We calculated maximum gap near the Fermi level, change in volume per atom and substitution energy for 9 point defects in crystals that contain tin. The method was PBEsol and the program was the unnamed code. The results are collected in the table below.

```
crystal    crystal structure                      defect  max. gap near the Fermi level (eV)  change in volume (%)  substitution energy (eV)
Ge3Sn3N8                  C2  Sb-doped, cell of 28 atoms                                0.22                   3.6                       2.5
BaAu2SnS4             C222_1  Bi-doped, cell of 32 atoms                                0.71                   0.1                       1.1
Sn2SeS3                 R-3m  Br-doped, cell of 24 atoms                                0.71                   0.3                      -0.4
BeAg2SnS4                I-4  In-doped, cell of 32 atoms                                0.88                  -0.1                       0.3
ZnSnP2                 I-42d  Lu-doped, cell of 40 atoms                                0.94                   0.5                      -0.6
CdSnO3                   R-3  Al-doped, cell of 40 atoms                                0.99                  -2.1                      -2.7
SrSnO3                  Imma  Ge-doped, cell of 30 atoms                                1.73                  -2.7                       0.2
HfSn3O8                 C222  Si-doped, cell of 48 atoms                                2.07                  -2.5                      -1.9
MgSnO3                   R-3  Ta-doped, cell of 40 atoms                                2.74                   0.7                      -2.5
```

For most crystals here, the maximum gap near the Fermi level and the substitution energy change in opposite directions. A larger maximum gap near the Fermi level usually comes with a lower substitution energy. Ge-doped SrSnO3 and Lu-doped ZnSnP2 go against this tendency. Ge-doped SrSnO3 has the larger maximum gap near the Fermi level of the two (1.73 eV and 0.94 eV), but its substitution energy of 0.2 eV is higher than that of Lu-doped ZnSnP2, which is -0.6 eV.

The defects are neutral. Their energies are for atoms exchanged with the pure elements.